# Computed values of band gap and formation energy for crystals that contain magnesium

The 12 crystals that contain magnesium in the table below are compared by their band gap and formation energy, which were computed with the unnamed code at the PBE level. The mean atomic mass in the table is not a result of the calculations, since it follows directly from the chemical formula.

| crystal | structure | mean atomic mass (u) | band gap (eV) | formation energy (eV/atom) |
|---|---|---|---|---|
| MgRuSn4 | I4/mcm | 100.0 | 0.0 | −0.19 |
| Ca4MgGe4Pb3 | P-43m | 91.4 | 0.0 | −0.29 |
| MgScBiSb | P4/nmm | 100.0 | 0.0 | −0.40 |
| Mg2InAgSe4 | Cm | 73.4 | 0.3 | −0.82 |
| MgZn3Cd2Hg2Se8 | Cm | 92.4 | 0.4 | −0.62 |
| Mg6ZnSe7 | R-3m | 54.6 | 1.0 | −1.11 |
| MgZn2CdTe4 | P-4m2 | 97.2 | 1.1 | −0.55 |
| MgZn6O7 | C2/m | 37.8 | 1.1 | −1.47 |
| MgZn3Te4 | P6_3mc | 91.4 | 1.3 | −0.55 |
| MgZn3O4 | R-3m | 35.6 | 1.4 | −1.62 |
| MgZn2O3 | Imm2 | 33.8 | 1.4 | −1.81 |
| MgSnO3 | C2/m | 38.2 | 2.0 | −2.00 |

There is a tendency in the table for a higher mean atomic mass to go together with a higher formation energy, even if not every crystal fits it. An example that breaks the trend is MgZn2CdTe4, whose mean atomic mass of 97.2 u is higher than the 91.4 u of Ca4MgGe4Pb3, but whose formation energy of −0.55 eV/atom is lower than the −0.29 eV/atom of Ca4MgGe4Pb3. Another case that goes against the trend involves MgSnO3 and MgZn3O4, where the mean atomic mass of MgSnO3 (38.2 u) is higher than that of MgZn3O4 (35.6 u), while the formation energy of MgSnO3, at −2.00 eV/atom, is lower than that of MgZn3O4, at −1.62 eV/atom. Of all the crystals in the table, MgRuSn4 has the highest formation energy at −0.19 eV/atom, while MgSnO3 has the lowest formation energy at −2.00 eV/atom. A mean formation energy of −1.73 eV/atom is found for the 4 crystals that contain oxygen, against −0.57 eV/atom for all the others. This type of calculation does not reveal whether each of these crystals can be made, and some of them have only been proposed on paper.